Survey of density, volume per atom and density of states near the Fermi level across crystals that contain germanium

Listed below are the density, volume per atom and density of states near the Fermi level of 21 crystals that contain germanium, as obtained from calculations at the PBEsol level with GPAW.

| crystal | density (g/cm³) | volume per atom (Å³) | DOS within 0.2 eV of the Fermi level (states/eV per atom) |
|---|---|---|---|
| Sr2Al2GaGe (Pmm2) | 4.0 | 25.6 | 0.357 |
| Si2Ge3C3 (Pm) | 4.7 | 13.7 | 0.073 |
| BaAlGe (P-6m2) | 4.7 | 27.7 | 0.553 |
| SiGe2Sn (R3m) | 4.9 | 24.9 | 0.053 |
| VGe2Sn (P-4m2) | 5.2 | 25.3 | 0.726 |
| V2Si3Ge (C2) | 5.5 | 13.0 | 0.546 |
| GeSn (P-6m2) | 5.6 | 28.5 | 0.050 |
| GeC (Cm) | 5.7 | 12.3 | 0.154 |
| VSiGe (F222) | 6.2 | 13.4 | 0.608 |
| Ge2Sn5C3 (P3m1) | 6.4 | 20.1 | 0.251 |
| Zr2SiGe (Pmn2_1) | 6.6 | 17.8 | 0.245 |
| SrCo2Ge2 (I4/mmm) | 6.9 | 17.0 | 0.462 |
| ScNbGe4 (F222) | 7.2 | 16.6 | 0.345 |
| GeSnPb2 (P-4m2) | 7.3 | 34.5 | 0.195 |
| Co3GeSnS2 (R-3m) | 7.3 | 14.0 | 0.598 |
| Ba2GePbO6 (P4/mmm) | 7.7 | 14.0 | 0.324 |
| Ge3Pb4C (Amm2) | 7.9 | 27.9 | 0.267 |
| VGeSn (Fdd2) | 8.0 | 16.8 | 0.677 |
| TiWSi2Ge2 (P4mm) | 8.3 | 14.4 | 0.335 |
| Pd3PtSiGe3 (Pm) | 10.1 | 15.6 | 0.292 |
| Ti3Ir3SiGe2 (P3) | 11.1 | 14.8 | 0.644 |

Among the crystals in the table, Ti3Ir3SiGe2 has the highest density, at 11.1 g/cm³, and Sr2Al2GaGe has the lowest density, at 4.0 g/cm³. No clear relation between density of states near the Fermi level and density is apparent in this table.